### Calculated formation energy and mean nearest-neighbour distance for crystals that contain magnesium

The formation energy and mean nearest-neighbour distance shown for these 11 crystals that contain magnesium come from r2SCAN calculations run in VASP.

| crystal | structure | formation energy (eV/atom) | mean nearest-neighbour distance (Å) |
|---|---|---|---|
| MgAg2SnTe4 | Aem2 | -0.384 | 2.776 |
| Mg2ZnCdS4 | C2/m | -1.158 | 2.590 |
| Mg6ZnCdS8 | P-1 | -1.418 | 2.588 |
| Mg3ZnS4 | P4/mmm | -1.424 | 2.558 |
| Mg5PbSe3S3 | Cm | -1.350 | 2.503 |
| MgZn2Se3 | P3m1 | -1.041 | 2.469 |
| Mg3ZnSe2S2 | P3m1 | -1.366 | 2.457 |
| Mg3Zn5S8 | Pm | -1.225 | 2.352 |
| MgCd3O4 | Cmmm | -1.641 | 2.250 |
| CaMgNi4O8 | I-4 | -1.640 | 1.894 |
| Mg2SiGeSn2O10 | Cm | -2.241 | 1.891 |

The mean nearest-neighbour distance and the formation energy mostly rise together across the table. Mg3ZnS4 runs against this: its mean nearest-neighbour distance is larger than that of Mg3Zn5S8 (2.558 Å against 2.352 Å), yet its formation energy is lower (-1.424 eV/atom against -1.225 eV/atom). MgAg2SnTe4 has the largest mean nearest-neighbour distance in the table (2.776 Å). The smallest belongs to Mg2SiGeSn2O10 (1.891 Å).